The table lists the elastic constant C13, elastic constant C44, elastic constant C33 and Poisson's ratio of 7 crystals that contain gallium. We calculate all values with PET-OMAD-S in UPET 0.3.1.

```
crystal,structure,C13 (GPa),C44 (GPa),C33 (GPa),Poisson's ratio
Sr6GaP5,P6_3/mcm,22,20.54,72,0.240
Ga2TeS,P4/mmm,40,23.40,113,0.315
Al3GaAs3P,R3m,37,32.13,136,0.273
GaSbP6,R3m,35,33.37,50,0.243
ZnAlGaSe4,I-4,32,35.97,68,0.238
Ga3InAsN3,P3m1,72,47.02,235,0.322
SrGa2Ir3,P6/mmm,128,82.91,294,0.295
```

At 0.322, the Poisson's ratio of Ga3InAsN3 is the highest Poisson's ratio in the table. The lowest Poisson's ratio belongs to ZnAlGaSe4, with 0.238. Crystals with a higher elastic constant C13 tend to have a higher Poisson's ratio as well. ZnAlGaSe4 does not follow this trend. Its elastic constant C13 is higher than that of Sr6GaP5 (32 GPa against 22 GPa), but its Poisson's ratio is lower (0.238 against 0.240). Averaged over the 3 crystals that contain phosphorus, the Poisson's ratio is 0.252. For the remaining crystals, the mean is 0.292.